## Data set: ionisation energy, band gap and electron affinity of films that contain oxygen

We calculate the ionisation energy, band gap and electron affinity of 16 films that contain oxygen with PBE, running Quantum ESPRESSO 7.5, and collect the results in this table. The crystal structures come from an earlier relaxation with PBEsol.

```json
[
  {"crystal": "GeSnO4(010)", "crystal structure": "Cmmm", "film": "6.6 Å", "ionisation energy (eV)": 7.672, "band gap (eV)": 1.382, "electron affinity (eV)": 6.29},
  {"crystal": "SnO2(0001)", "crystal structure": "P3_121", "film": "8.3 Å", "ionisation energy (eV)": 7.361, "band gap (eV)": 1.873, "electron affinity (eV)": 5.49},
  {"crystal": "GaPO4(100)", "crystal structure": "I-4", "film": "9.9 Å", "ionisation energy (eV)": 8.482, "band gap (eV)": 3.333, "electron affinity (eV)": 5.15},
  {"crystal": "TaNO(001)", "crystal structure": "P2_1/c", "film": "10.2 Å", "ionisation energy (eV)": 6.902, "band gap (eV)": 1.850, "electron affinity (eV)": 5.05},
  {"crystal": "TiO2(10-11)", "crystal structure": "P3_221", "film": "7.8 Å", "ionisation energy (eV)": 7.874, "band gap (eV)": 3.466, "electron affinity (eV)": 4.41},
  {"crystal": "CO2(0001)", "crystal structure": "P3_221", "film": "6.1 Å", "ionisation energy (eV)": 9.191, "band gap (eV)": 5.074, "electron affinity (eV)": 4.12},
  {"crystal": "Nb2O5(010)", "crystal structure": "Pmmn", "film": "6.4 Å", "ionisation energy (eV)": 5.751, "band gap (eV)": 1.853, "electron affinity (eV)": 3.90},
  {"crystal": "SiGeO4(001)", "crystal structure": "P2_1/c", "film": "4.7 Å", "ionisation energy (eV)": 8.194, "band gap (eV)": 4.331, "electron affinity (eV)": 3.86},
  {"crystal": "ZrO2(100)", "crystal structure": "–", "film": "10 Å, O at the surface", "ionisation energy (eV)": 7.291, "band gap (eV)": 3.597, "electron affinity (eV)": 3.69},
  {"crystal": "PbCO3(010)", "crystal structure": "Pnma", "film": "10.3 Å", "ionisation energy (eV)": 6.737, "band gap (eV)": 3.496, "electron affinity (eV)": 3.24},
  {"crystal": "Al2SiO5(001)", "crystal structure": "Cmcm", "film": "13.6 Å", "ionisation energy (eV)": 7.787, "band gap (eV)": 4.982, "electron affinity (eV)": 2.80},
  {"crystal": "ZrHfO4(010)", "crystal structure": "P2_1/m", "film": "3.4 Å", "ionisation energy (eV)": 7.188, "band gap (eV)": 4.398, "electron affinity (eV)": 2.79},
  {"crystal": "HfO2(100)", "crystal structure": "I4_1/amd", "film": "7.9 Å", "ionisation energy (eV)": 6.684, "band gap (eV)": 4.383, "electron affinity (eV)": 2.30},
  {"crystal": "Ta2ZnO6(001)", "crystal structure": "C2", "film": "17.5 Å", "ionisation energy (eV)": 6.001, "band gap (eV)": 3.915, "electron affinity (eV)": 2.09},
  {"crystal": "BaO(110)", "crystal structure": "rock salt", "film": "5.9 Å", "ionisation energy (eV)": 2.518, "band gap (eV)": 0.944, "electron affinity (eV)": 1.57},
  {"crystal": "LaYO3(11-20)", "crystal structure": "P3m1", "film": "3.8 Å", "ionisation energy (eV)": 4.369, "band gap (eV)": 2.851, "electron affinity (eV)": 1.52}
]
```

The electron affinity and the ionisation energy tend to rise together: a larger electron affinity usually comes with a higher ionisation energy. GeSnO4(010) breaks the pattern relative to CO2(0001). Its electron affinity is larger (6.29 eV against 4.12 eV), while its ionisation energy is lower (7.672 eV against 9.191 eV). BaO(110) shows the lowest ionisation energy (2.518 eV), while CO2(0001) shows the highest (9.191 eV).